For 12 crystals of space group Fm-3m, I ran r2SCAN calculations in VASP 6.6.1 and collected the Debye temperature and band gap in the table below.

```
crystal    elastic Debye temperature (K)  band gap (eV)
Ba2WMoO6                             473           0.00
Rb2PtCl6                             168           2.11
Ba2BiAsO6                            420           2.00
Ba2YBiO6                             433           2.73
Sr2LuFeO6                            509           0.72
Rb2KAlF6                             327           7.63
Cu7W                                 339           0.00
Rb2WI6                               104           0.00
CaGe2PbO6                            619           0.67
Fe3Ni                                489           0.00
BaCaSn2O6                            555           2.04
Cs2PtCl6                             141           2.27
```

For the 3 crystals that contain tungsten, the mean band gap comes to 0.00 eV, compared with 2.24 eV for all other entries. The Debye temperature does not follow the band gap in any clear way across these crystals.